The table below gives the maximum shift of a host atom, outward shift of the neighbours and defect formation energy of 14 point defects in crystals that contain gallium. All values come from SevenNet-l3i5 calculations carried out in SevenNet 0.13.0.

```
crystal      crystal structure                                                            defect  max. shift of a host atom (Å)  mean outward shift of neighbours (Å)  defect formation energy (eV)
AlGaIn2N4                   Pm                                      Ga vacancy, cell of 31 atoms                          0.420                                  0.32                         6.710
AlGaInP3                    Cm  Al-on-P antisite (next to 2 Al, 1 Ga and 1 In), cell of 36 atoms                          0.233                                  0.15                         2.504
Al2GaInN4                   Cm                                N-on-Ga antisite, cell of 32 atoms                          0.304                                  0.13                         5.968
Ga7Pd3                   Im-3m                        Ga vacancy (4-fold site), cell of 39 atoms                          0.272                                  0.09                         0.816
AlGa3O6                     Cm                        Ga vacancy (site 2 of 3), cell of 39 atoms                          0.180                                  0.06                         8.961
NbGaC2                  P6_3mc                                      Ga vacancy, cell of 31 atoms                          0.315                                  0.04                         3.601
GaFe2Co3                P4/mmm                               Ga-on-Fe antisite, cell of 24 atoms                          0.102                                  0.03                        -0.711
Al5GaAsP5                 Pmm2                  P-on-Al antisite (next to 4 P), cell of 24 atoms                          0.091                                  0.01                         2.384
Ga4SiSnO10                Amm2                         O vacancy (site 4 of 6), cell of 47 atoms                          0.637                                  0.00                         4.461
Al2Ga4InSb7                R3m                 Ga-on-Al antisite (site 1 of 2), cell of 42 atoms                          0.016                                 -0.01                         0.093
GaBP2                      R3m                                P-on-Ga antisite, cell of 28 atoms                          0.087                                 -0.02                        -0.196
Ga2AsN                     R3m                               Ga-on-As antisite, cell of 28 atoms                          0.133                                 -0.05                         1.016
ScGa2InO6                   R3                               Sc-on-In antisite, cell of 40 atoms                          0.072                                 -0.06                        -4.799
Al2GaSb3                  P3m1                                      Ga vacancy, cell of 23 atoms                          0.228                                 -0.22                         1.142
```

The Ga vacancy in AlGa3O6 shows the highest defect formation energy in the table (8.961 eV), while the Sc-on-In antisite in ScGa2InO6 shows the lowest (-4.799 eV). The maximum shift of a host atom and the defect formation energy largely move together: where the maximum shift of a host atom is larger, the defect formation energy is usually higher too. The Ga vacancy in NbGaC2 and the Ga vacancy in AlGa3O6 depart from the trend. With a maximum shift of a host atom of 0.315 Å, the Ga vacancy in NbGaC2 exceeds the Ga vacancy in AlGa3O6 (0.180 Å), yet the defect formation energy of the Ga vacancy in NbGaC2, 3.601 eV, is lower than that of the Ga vacancy in AlGa3O6, 8.961 eV.